# Elastic constant C13 and volume per atom across a set of crystals that contain silicon

Using UPET with PET-OMAD-S, the elastic constant C13 and volume per atom were calculated for 20 crystals that contain silicon, and the results are collected in the table below.

<table>
<tr><th>crystal</th><th>structure</th><th>C13 (GPa)</th><th>volume per atom (Å³)</th></tr>
<tr><td>Si2SnPb</td><td>P3m1</td><td>29</td><td>28.150</td></tr>
<tr><td>ZnSiSb2</td><td>P3m1</td><td>27</td><td>27.256</td></tr>
<tr><td>SiSn</td><td>P6_3/mmc</td><td>31</td><td>26.834</td></tr>
<tr><td>SiSe2</td><td>P4_12_12</td><td>10</td><td>25.177</td></tr>
<tr><td>Si9Sn5</td><td>R3m</td><td>37</td><td>24.801</td></tr>
<tr><td>Si2Ge3Pb</td><td>I-4m2</td><td>49</td><td>24.256</td></tr>
<tr><td>Si7Sn3</td><td>R3m</td><td>39</td><td>23.969</td></tr>
<tr><td>Si7Sn</td><td>P3m1</td><td>41</td><td>21.580</td></tr>
<tr><td>SiS2</td><td>P3_221</td><td>16</td><td>20.974</td></tr>
<tr><td>Si7Ge3</td><td>R3m</td><td>42</td><td>20.769</td></tr>
<tr><td>Hf2SiC</td><td>P4/mmm</td><td>64</td><td>15.455</td></tr>
<tr><td>Pt6SiGe2</td><td>P-6</td><td>192</td><td>14.918</td></tr>
<tr><td>TaSi2</td><td>P6_222</td><td>103</td><td>14.311</td></tr>
<tr><td>HfWSiC</td><td>R3m</td><td>153</td><td>13.981</td></tr>
<tr><td>ZrNi2Si2</td><td>I4/mmm</td><td>148</td><td>13.421</td></tr>
<tr><td>TaWSiC</td><td>R3m</td><td>227</td><td>13.210</td></tr>
<tr><td>Ti3SiB2</td><td>P6_3/mmc</td><td>119</td><td>12.781</td></tr>
<tr><td>TaBeSi</td><td>P6_3/mmc</td><td>79</td><td>12.679</td></tr>
<tr><td>TiSiC</td><td>I-4m2</td><td>76</td><td>11.456</td></tr>
<tr><td>ZrSiO4</td><td>I4_1/amd</td><td>144</td><td>10.904</td></tr>
</table>

The elastic constant C13 ranges from 10 GPa for SiSe2 up to 227 GPa for TaWSiC. Crystals with a higher elastic constant C13 mostly have a smaller volume per atom, although this is a tendency and not a strict rule. Pt6SiGe2 departs from this tendency: its elastic constant C13 is higher than that of TiSiC (192 GPa against 76 GPa), yet its volume per atom is larger (14.918 Å³ against 11.456 Å³). The same kind of deviation appears for Si9Sn5 and SiS2. The elastic constant C13 of Si9Sn5 is higher (37 GPa against 16 GPa), while its volume per atom, 24.801 Å³, is larger than the value of 20.974 Å³ for SiS2. If the table is split, the 3 crystals that contain tantalum give a mean elastic constant C13 of 136 GPa, and the remaining crystals give 72 GPa.